Computed work function, density of states near the Fermi level and surface energy for a set of films with (100) faces

The table below lists the work function, density of states near the Fermi level and surface energy of 10 films with (100) faces, calculated with PBEsol in Quantum ESPRESSO 7.5.

| crystal | crystal structure | film | work function (eV) | DOS within 0.2 eV of the Fermi level (states/eV per atom) | surface energy (J/m²) |
|---|---|---|---|---|---|
| Li2Au5(100) | C2/m | 4.7 Å | 4.9 | 0.224 | 0.916 |
| W2MoSi6(100) | C2/m | 15.7 Å | 4.5 | 0.339 | 2.767 |
| WMoN(100) | I-4m2 | 8.5 Å | 4.1 | 0.548 | 2.279 |
| CoW2B2(100) | Immm | 7.9 Å | 4.8 | 0.626 | 4.261 |
| Al3NiRu2(100) | Cmmm | 8.2 Å | 4.8 | 0.642 | 2.540 |
| PdPtW(100) | Imm2 | 6.9 Å | 4.9 | 0.779 | 2.872 |
| Ti2Mo3(100) | C2/m | 19.0 Å | 3.5 | 1.062 | 2.491 |
| NbMo(100) | Cmmm | 4.8 Å | 3.7 | 1.407 | 3.254 |
| Hf3Ge2(100) | P4/mbm | 3.5 Å | 4.0 | 1.409 | 2.397 |
| LaScGe(100) | I4/mmm | 6.5 Å | 3.3 | 1.571 | 1.270 |

With a density of states near the Fermi level of 1.571 states/eV per atom, LaScGe(100) stands at the top of the set. Li2Au5(100) stands at the bottom, with 0.224 states/eV per atom. On the whole, a higher density of states near the Fermi level is accompanied by a smaller work function. PdPtW(100) and W2MoSi6(100) go against this tendency. PdPtW(100) has the higher density of states near the Fermi level of the two (0.779 states/eV per atom against 0.339 states/eV per atom). Yet its work function is larger: 4.9 eV against 4.5 eV. Taking separately the 4 crystals that contain tungsten, one finds a mean density of states near the Fermi level of 0.573 states/eV per atom for them and of 1.052 states/eV per atom for the rest.